The volume per atom, Fermi velocity and density of states near the Fermi level of 11 elemental crystals were calculated with r2SCAN, using the unnamed plane-wave code, and are given in the table.

| crystal | structure | volume per atom (Å³) | mean Fermi velocity (×10⁵ m/s) | DOS within 0.2 eV of the Fermi level (states/eV per atom) |
|---|---|---|---|---|
| In | I4/mmm | 26.25 | 16.761 | 0.40 |
| Sn | I4_1/amd | 27.61 | 13.260 | 0.44 |
| Sn | bcc | 26.82 | 15.481 | 0.55 |
| Ti | hcp | 17.31 | 3.111 | 0.93 |
| Ir | P4_2/mnm | 14.43 | 3.815 | 1.04 |
| Nb | Fddd | 18.36 | 5.842 | 1.06 |
| Ir | hcp | 14.27 | 5.494 | 1.16 |
| Nb | fcc | 18.69 | 5.386 | 1.35 |
| Pt | R-3m | 15.37 | 3.838 | 1.68 |
| Pt | fcc | 15.29 | 4.301 | 1.75 |
| Pd | fcc | 14.93 | 2.938 | 2.15 |

Fermi velocity spans from 2.938 ×10⁵ m/s for Pd to 16.761 ×10⁵ m/s for In. A larger volume per atom generally goes with a higher Fermi velocity here, though not in every case. Ti and Ir (hcp) go against this: Ti has the larger volume per atom (17.31 Å³ against 14.27 Å³) but the lower Fermi velocity (3.111 ×10⁵ m/s against 5.494 ×10⁵ m/s).